# Band gaps computed for a set of crystals of space group P-3m1

Using r2SCAN+rVV10 in VASP, we computed the band gaps of 11 crystals of space group P-3m1. The table summarizes these results. Structural relaxation preceded these calculations and used PBEsol. The calculations do not produce the mean atomic mass. We obtain it from the formula of each crystal.

| crystal | band gap (eV) | mean atomic mass (u) |
|---|---|---|
| FeMo2 | 0.000 | 83 |
| MnFeTe2 | 0.000 | 91 |
| EuAl2Si2 | 0.000 | 52 |
| Hf4NbCrN6 | 0.000 | 79 |
| Pb3Se2S | 0.000 | 135 |
| Ba3ZrPb2O9 | 1.460 | 71 |
| ScIn3O6 | 1.675 | 49 |
| Ce2SnO6 | 1.765 | 55 |
| ScGa3O6 | 2.992 | 35 |
| Gd2O3 | 4.107 | 72 |
| ScAl3O6 | 4.780 | 22 |

Crystals with a larger band gap tend to have a lower mean atomic mass. The trend is not strict. An exception appears for Gd2O3 and EuAl2Si2. Their band gaps are 4.107 eV and 0.000 eV, so the band gap of Gd2O3 is larger. Their mean atomic masses are 72 u and 52 u, so the mean atomic mass of Gd2O3 is higher. Along the series ScAl3O6 4.780 eV, ScGa3O6 2.992 eV, ScIn3O6 1.675 eV, one element moves down its group. The band gap falls at each step.